### Films that contain magnesium compared by surface energy, ionisation energy, minimum direct gap and mean nearest-neighbour distance

For 8 films that contain magnesium, the table gives surface energy, ionisation energy, minimum direct gap and mean nearest-neighbour distance as calculated with LDA in the unnamed code.

<table>
<tr><th>crystal</th><th>crystal structure</th><th>film</th><th>surface energy (J/m²)</th><th>ionisation energy (eV)</th><th>minimum direct gap (eV)</th><th>mean nearest-neighbour distance (Å)</th></tr>
<tr><td>MgSnN2(11-20)</td><td>R3m</td><td>8.4 Å</td><td>1.604</td><td>5.23</td><td>0.23</td><td>2.00</td></tr>
<tr><td>Mg4SiGe(101)</td><td>P4/mmm</td><td>10.9 Å</td><td>0.686</td><td>3.48</td><td>0.46</td><td>2.68</td></tr>
<tr><td>MgSnTeS(11-20)</td><td>R3m</td><td>18.3 Å</td><td>0.519</td><td>4.42</td><td>0.52</td><td>2.66</td></tr>
<tr><td>Mg2CdHg2Te3S2(010)</td><td>Cm</td><td>6.5 Å</td><td>0.394</td><td>5.70</td><td>1.61</td><td>2.56</td></tr>
<tr><td>Mg2ZnCdO4(11-20)</td><td>P3m1</td><td>6.6 Å</td><td>1.233</td><td>6.01</td><td>1.78</td><td>1.92</td></tr>
<tr><td>MgCdS2(11-20)</td><td>P3m1</td><td>8.1 Å</td><td>0.584</td><td>6.52</td><td>2.45</td><td>2.39</td></tr>
<tr><td>MgV2O6(110)</td><td>C2/m</td><td>12.7 Å</td><td>0.888</td><td>7.61</td><td>2.54</td><td>1.73</td></tr>
<tr><td>MgSiO3(11-20)</td><td>R-3</td><td>9.4 Å</td><td>1.774</td><td>7.00</td><td>3.74</td><td>1.77</td></tr>
</table>

On the whole, the crystals with a higher ionisation energy are also those with a larger minimum direct gap, with some exceptions. MgSnN2(11-20) runs against this: its ionisation energy is higher than that of Mg4SiGe(101) (5.23 eV against 3.48 eV), yet its minimum direct gap, 0.23 eV, is smaller than the 0.46 eV of Mg4SiGe(101).

For the 3 crystals that contain oxygen, the mean minimum direct gap comes to 2.69 eV. The other crystals give a mean of 1.05 eV. Looking at the minimum direct gap alone, the range runs from 0.23 eV for MgSnN2(11-20) to 3.74 eV for MgSiO3(11-20).